**Calculated elastic constant C33 and elastic constant C12 for crystals that contain bismuth**

SevenNet calculations at the SevenNet-0 level provide the elastic constant C33 and elastic constant C12 listed here for 12 crystals that contain bismuth. The mean atomic mass is not a calculated result but follows from the formula.

| crystal | structure | C33 (GPa) | C12 (GPa) | mean atomic mass (u) |
|---|---|---|---|---|
| Pt8Bi2Te | P4/mmm | 173.85 | 142 | 191.47 |
| Hg2BiI | P3m1 | 45.23 | 24 | 184.26 |
| MgInBi | P4/nmm | 26.07 | 21 | 116.03 |
| Sr4BiSb | I4mm | 54.35 | 18 | 113.54 |
| LiBi | P4/mmm | 35.38 | 42 | 107.96 |
| Ti3Nb3Bi2 | R32 | 146.65 | 96 | 105.03 |
| GaIn2BiSe6 | R3 | 64.28 | 50 | 98.22 |
| KHf2BiO6 | P4/mmm | 324.32 | 88 | 70.11 |
| ScFeBi2O6 | R3 | 113.30 | 79 | 61.48 |
| Li2TaBiO6 | R3 | 177.05 | 44 | 49.98 |
| Al2RuBiO6 | R3 | 195.87 | 131 | 46.00 |
| NaTi4BiO8 | R3m | 186.95 | 93 | 39.39 |

Where the elastic constant C12 is higher, the elastic constant C33 tends to be higher too. One exception is Pt8Bi2Te: its elastic constant C12 is higher than that of KHf2BiO6 (142 GPa against 88 GPa), yet its elastic constant C33 is lower (173.85 GPa against 324.32 GPa). Elastic constant C12 ranges from 18 GPa for Sr4BiSb to 142 GPa for Pt8Bi2Te.